### Calculated values: density, formation energy, volume per atom and minimum direct gap of crystals of space group Pmm2

This table gives calculated density, formation energy, volume per atom and minimum direct gap for 8 crystals of space group Pmm2. The calculations used PBE and were run in Quantum ESPRESSO 7.5.

```
crystal    density (g/cm³)  formation energy (eV/atom)  volume per atom (Å³)  minimum direct gap (eV)
Ge4Te2SeS             5.41                     -0.1267                  25.2                    0.187
Ga3InAs3P             4.94                     -0.3201                  24.4                    0.182
CaZr2PbO6             5.93                     -2.8143                  14.7                    3.296
Sr2ZrHfO6             6.21                     -3.3010                  14.5                    3.901
ScTaPb2O6             8.65                     -2.3471                  14.1                    2.804
Sr2TiSnO6             5.53                     -2.6191                  13.2                    2.964
TiWO5                 6.06                     -2.3958                  12.2                    0.569
Sc2AlGaN4             4.17                     -1.2285                  12.1                    1.880
```

There is a general tendency for the minimum direct gap to be smaller when the formation energy is higher. Compared with Ga3InAs3P, Ge4Te2SeS has a higher formation energy (-0.1267 eV/atom versus -0.3201 eV/atom) but a larger minimum direct gap (0.187 eV versus 0.182 eV), contrary to the general pattern. Among these crystals, Ge4Te2SeS shows the highest formation energy (-0.1267 eV/atom), while Sr2ZrHfO6 shows the lowest (-3.3010 eV/atom). For the 5 crystals that contain oxygen, the mean formation energy comes to -2.6955 eV/atom, whereas the other crystals average -0.5584 eV/atom.